Table of densities for crystals of two elements

Listed below are 7 crystals of two elements with their densities, as obtained from PBE calculations in VASP 6.6.1. The column for the mean atomic mass is derived from the chemical formula of each crystal.

| crystal | structure | mean atomic mass (u) | density (g/cm³) |
|---|---|---|---|
| MgO | Pmm2 | 20 | 2.358 |
| Al7Cu | P-43m | 32 | 2.040 |
| ZrO2 | C2/m | 41 | 4.514 |
| PdS | P4_2/m | 69 | 6.536 |
| Fe4Si | P-6m2 | 50 | 6.571 |
| Ni3Cl | Cu3Au type | 53 | 7.070 |
| Tl2Pb | P6/mmm | 205 | 10.704 |

The density ranges from 2.040 g/cm³ for Al7Cu to 10.704 g/cm³ for Tl2Pb. The density and the mean atomic mass largely increase together: the higher the mean atomic mass, the higher the density in most cases. An exception to this tendency is Al7Cu: its mean atomic mass is higher than that of MgO (32 u against 20 u), yet its density is lower (2.040 g/cm³ against 2.358 g/cm³). The volume per atom is 25.68 Å³ for Al7Cu and 14.19 Å³ for MgO. This difference is large enough to make Al7Cu the less dense crystal despite its heavier atoms.